**The density, maximum zone-centre phonon frequency without LO shift, elastic constant C13 and shear modulus of selected crystals that contain tin, as calculated**

What follows is a table of density, maximum zone-centre phonon frequency without LO shift, elastic constant C13 and shear modulus for 13 crystals that contain tin, computed with MACE 0.3.16 at the MACE-MPA-0 level.

| crystal | structure | density (g/cm³) | max. phonon at Γ, no LO shift (cm⁻¹) | C13 (GPa) | shear modulus (GPa) |
|---|---|---|---|---|---|
| CsSnI2Cl | P4/mmm | 4.024 | 57.31 | 8.0 | 9 |
| Sn2Te3S | R-3m | 5.728 | 219.20 | 15.2 | 7 |
| Si3Sn13 | P3m1 | 5.198 | 315.77 | 31.0 | 14 |
| SnPb4Te2Se3 | R3m | 7.546 | 152.36 | 32.5 | 21 |
| Si11Sn | P3m1 | 2.734 | 423.40 | 39.3 | 43 |
| La2TiSnO6 | R-3 | 6.081 | 606.96 | 47.5 | 24 |
| SiGeSn2 | P-4m2 | 5.043 | 295.06 | 51.1 | 24 |
| NiAuSnSb | P3m1 | 9.967 | 190.88 | 58.1 | 31 |
| NiSn3P4 | I-42m | 4.876 | 319.05 | 60.5 | 15 |
| HfWSnC | R3m | 12.812 | 410.14 | 90.5 | 63 |
| KGdSn2O6 | P4/mmm | 6.503 | 725.60 | 90.6 | 85 |
| Hf2SiSnO8 | I-4m2 | 7.121 | 918.25 | 138.1 | 53 |
| FeRe2SnC | P4/mmm | 14.317 | 485.92 | 243.7 | 88 |

Of all entries, FeRe2SnC has the highest shear modulus, at 88 GPa, while Sn2Te3S has the lowest shear modulus, at 7 GPa. As a rule, though not without exceptions, the crystals whose elastic constant C13 is higher are also those whose shear modulus is higher. One departure from this trend is NiSn3P4: its elastic constant C13 of 60.5 GPa is higher than that of Si11Sn (39.3 GPa), yet its shear modulus, 15 GPa, is lower than the 43 GPa of Si11Sn.